This table covers 9 point defects in crystals that contain ruthenium. Listed are density of states near the Fermi level, distance to the site's neighbours and change in volume per atom, calculated at the r2SCAN level with the unnamed plane-wave code.

\begin{tabular}{lrrrrr}
\hline
crystal & crystal structure & defect & DOS within 0.4 eV of the Fermi level (states/eV per atom) & mean distance to neighbours (Å) & change in volume (\%) \\
\hline
BaRu2O6 & P-31m & Co-doped, cell of 27 atoms & 0.18 & 1.855 & -1.295 \\
LuRuB4 & Pbam & 3.12\% C & 0.19 & 1.739 & -0.397 \\
TiRu & CsCl type & 6.25\% Mn & 0.30 & 2.691 & -0.126 \\
BaRu2As2 & I4/mmm & P-doped, cell of 25 atoms & 0.36 & 2.299 & -0.734 \\
YRu2Si2 & I4/mmm & Ca-doped, cell of 25 atoms & 0.44 & 3.231 & 0.379 \\
Ru & hcp & 4.17\% Ag & 0.85 & 2.722 & 0.947 \\
RhRu5 & Pmm2 & 12.5\% Ag & 0.87 & 2.724 & 0.472 \\
PtRu2 & Immm & Ni-doped, cell of 27 atoms & 0.91 & 2.710 & -0.646 \\
NbRu3 & Cu3Au type & Hf-doped, cell of 32 atoms & 1.08 & 2.781 & 0.542 \\
\hline
\end{tabular}

Crystals with a higher density of states near the Fermi level mostly have a larger distance to the site's neighbours as well. An exception: Ni-doped PtRu2 has a density of states near the Fermi level of 0.91 states/eV per atom against 0.44 states/eV per atom for Ca-doped YRu2Si2, so the higher value, but a distance to the site's neighbours of 2.710 Å against 3.231 Å, which is smaller. The largest distance to the site's neighbours in the table belongs to Ca-doped YRu2Si2 at 3.231 Å, the smallest to LuRuB4 with 3.12% C at 1.739 Å.